Using PBEsol in FLEUR MaX-R8.1, we calculated the densities of states near the Fermi level of 20 crystals that contain silicon, and the results are collected in the table below. The crystal structures had already been relaxed with PBE before these calculations were made. Unlike the other columns, the mean atomic mass was not calculated but simply read off the chemical formula.

| crystal | mean atomic mass (u) | DOS within 0.2 eV of the Fermi level (states/eV per atom) |
|---|---|---|
| W2MoSi6 (Fmmm) | 70 | 0.084 |
| Si5C (P3m1) | 25 | 0.113 |
| ZrNbSi4 (F222) | 49 | 0.229 |
| Sr2ZnPdSi6 (Cm) | 52 | 0.244 |
| Co2PtSi6 (Immm) | 53 | 0.278 |
| GaCu2Ag4Si (R-3m) | 82 | 0.283 |
| NiPtSiGe (P4mm) | 89 | 0.284 |
| NiSi (P2_13) | 43 | 0.343 |
| Ni4Si3Ge (R3) | 49 | 0.359 |
| ZrAlSiC (R3m) | 40 | 0.410 |
| VSiGe (I4mm) | 51 | 0.433 |
| Co3PdSi4 (R3) | 49 | 0.434 |
| ZrTaSi2 (Pmc2_1) | 82 | 0.438 |
| KLaSi4 (Pmmm) | 48 | 0.469 |
| Fe3Ni3Si2 (Pmmm) | 50 | 0.663 |
| GdCo2SiGe (I4mm) | 75 | 0.667 |
| Co2Ni2PtSi3 (Pm) | 64 | 0.691 |
| Mn3FeSi4 (R3) | 42 | 0.756 |
| LaCo2SiGe (I4mm) | 71 | 0.842 |
| TiSi2 (fluorite) | 35 | 1.128 |

For density of states near the Fermi level, TiSi2 sits at the upper end of the table with 1.128 states/eV per atom and W2MoSi6 at the lower end with 0.084 states/eV per atom. Knowing the mean atomic mass of a crystal in this table tells one little about its density of states near the Fermi level. W2MoSi6 (70 u) and LaCo2SiGe (71 u) are a near match in mean atomic mass. In density of states near the Fermi level, however, they stand well apart, at 0.084 states/eV per atom and 0.842 states/eV per atom.